Calculated band gap, elastic constant C44 and elastic constant C12 of crystals with the cubic perovskite structure

The table lists the band gap, elastic constant C44 and elastic constant C12 of 7 crystals with the cubic perovskite structure, calculated with BLYP in SIESTA.

```
crystal  band gap (eV)  C44 (GPa)  C12 (GPa)
PbTiO3           1.747        100        119
CaTiO3           1.833         99        100
TaAgO3           1.812         65         99
BaTiO3           1.676        115         96
SrTiO3           1.773        110         96
NaTaO3           2.136         80         71
KTaO3            1.982         98         69
```

The band gap is largest for NaTaO3 and smallest for BaTiO3, at 2.136 eV and 1.676 eV. Elastic constant C44 and band gap tend to run opposite ways: a higher elastic constant C44 mostly means a smaller band gap.

KTaO3 and TaAgO3 run against the tendency. KTaO3 has the higher elastic constant C44, 98 GPa against 65 GPa, yet the larger band gap, 1.982 eV against 1.812 eV. In the series CaTiO3 1.833 eV, SrTiO3 1.773 eV, BaTiO3 1.676 eV, one element moves down its group and the band gap falls at each step. Of the crystals, 3 contain tantalum. Their mean band gap is 1.977 eV, against 1.757 eV for the rest.